**Films that contain vanadium: maximum atomic spin moment, density of states near the Fermi level and work function**

Here we look at 11 films that contain vanadium. For each one, the table gives the maximum atomic spin moment, density of states near the Fermi level and work function, calculated with r2SCAN using VASP 6.6.1. Keep in mind that the structures were first relaxed with PBEsol, and only then were the values calculated with another method.

\begin{tabular}{lrrrrr}
\hline
crystal & crystal structure & film & max. spin moment of an atom (μB) & DOS within 0.2 eV of the Fermi level (states/eV per atom) & work function (eV) \\
\hline
NbVN2(100) & Imm2 & 7.1 Å & 1.599 & 0.17 & 4.0 \\
TiVO4(100) & Cmmm & 9.7 Å & 1.058 & 0.20 & 6.3 \\
Zr2VCN2(010) & Imm2 & 6.7 Å & 1.507 & 0.22 & 2.9 \\
VO2(100) & P4\_2/mnm & 4.5 Å & 1.088 & 0.33 & 5.7 \\
NbVO4(010) & Pmma & 7.8 Å & 1.697 & 0.34 & 4.2 \\
Ta2VN3(10-10) & – & 8 Å, V at the surface & 1.717 & 0.36 & 3.2 \\
V5Se2O8(100) & – & 11 Å, Se at the surface & 1.406 & 0.36 & 5.4 \\
Ti8V4C3O3(110) & – & 7 Å, V at the surface & 2.011 & 0.52 & 3.3 \\
VAl3(100) & I4/mmm & 3.7 Å & 1.810 & 0.60 & 4.5 \\
VAlO3(0001) & R-3 & 9.1 Å & 1.814 & 0.62 & 3.5 \\
VRh2Sn(100) & I4/mmm & 6.0 Å & 2.298 & 0.85 & 4.4 \\
\hline
\end{tabular}

Crystals with a higher density of states near the Fermi level mostly have a larger maximum atomic spin moment as well. Here is one case that does not fit: the density of states near the Fermi level is 0.33 states/eV per atom for VO2(100) and 0.17 states/eV per atom for NbVN2(100), while the maximum atomic spin moment is 1.088 μB for VO2(100) and 1.599 μB for NbVN2(100), so VO2(100) has the smaller maximum atomic spin moment of the two. The maximum atomic spin moment runs from 1.058 μB for TiVO4(100) up to 2.298 μB for VRh2Sn(100).